Table of ionisation energy and band gap for films with (10-10) faces

The table below lists the ionisation energy and band gap of 6 films with (10-10) faces. All values were calculated with revTPSS in VASP 6.6.1. The structures used here come from an earlier relaxation with PBE.

```
crystal         crystal structure              film  ionisation energy (eV)  band gap (eV)
BN(10-10)                wurtzite            11.1 Å                     6.4            3.9
AlN(10-10)               wurtzite            10.8 Å                     5.6            2.7
Sc2GaN3(10-10)              P-3m1             5.5 Å                     5.3            2.0
Si3Sn(10-10)                P-3m1  10.5 Å, H-capped                     4.3            0.3
NaS(10-10)                  P-62m            17.7 Å                     3.8            0.6
BaLiBi(10-10)               P-62m             7.3 Å                     2.7            0.5
```

The ionisation energy is highest for BN(10-10) (6.4 eV). It is lowest for BaLiBi(10-10) (2.7 eV). The ionisation energy broadly follows the band gap. NaS(10-10) and Si3Sn(10-10) form an exception. The band gap of NaS(10-10) (0.6 eV) is larger than that of Si3Sn(10-10) (0.3 eV). Even so, the ionisation energy of NaS(10-10) (3.8 eV) is lower than that of Si3Sn(10-10) (4.3 eV). For the 3 crystals that contain nitrogen, the mean ionisation energy is 5.8 eV. It is 3.6 eV for all other crystals.